# Indium-doped crystals: substitution energy and distance to the site's neighbours

Set out below are the substitution energy and distance to the site's neighbours of 10 indium-doped crystals. Every value was calculated with GPAW, using PBEsol.

```
crystal	crystal structure	defect	substitution energy (eV)	mean distance to neighbours (Å)
SiC	zinc blende	In-doped, cell of 32 atoms	4.149	2.14
Si5Ge3	Cm	In-doped, cell of 32 atoms	1.257	2.54
SiGe	wurtzite	In-doped, cell of 36 atoms	0.731	2.56
Si2Ge3Sn	P3m1	In-doped, cell of 24 atoms	0.321	2.57
SiGe2Sn	P3m1	In-doped, cell of 36 atoms	0.279	2.57
SiGe3	R3m	In-doped, cell of 28 atoms	0.803	2.57
Ge7Sn	P3m1	In-doped, cell of 32 atoms	0.215	2.58
GeSe2	–	In-doped, sheet, cell of 36 atoms	-0.111	2.71
Li5AlAgSn	R3m	In-doped, cell of 32 atoms	-0.106	3.04
TlMo3Se3	P6_3/m	In-doped, cell of 28 atoms	0.322	3.45
```

The extremes of distance to the site's neighbours are found in In-doped TlMo3Se3 (3.45 Å) and In-doped SiC (2.14 Å). Taken as a whole, the table shows the distance to the site's neighbours decreasing as the substitution energy increases, albeit not in every case. Compare In-doped TlMo3Se3 with In-doped Ge7Sn. With 0.322 eV against 0.215 eV, In-doped TlMo3Se3 has a higher substitution energy, yet its distance to the site's neighbours of 3.45 Å is larger than the 2.58 Å of In-doped Ge7Sn. In-doped Si2Ge3Sn and In-doped TlMo3Se3 have almost the same substitution energy (0.321 eV and 0.322 eV), but clearly different distances to the site's neighbours: 2.57 Å and 3.45 Å.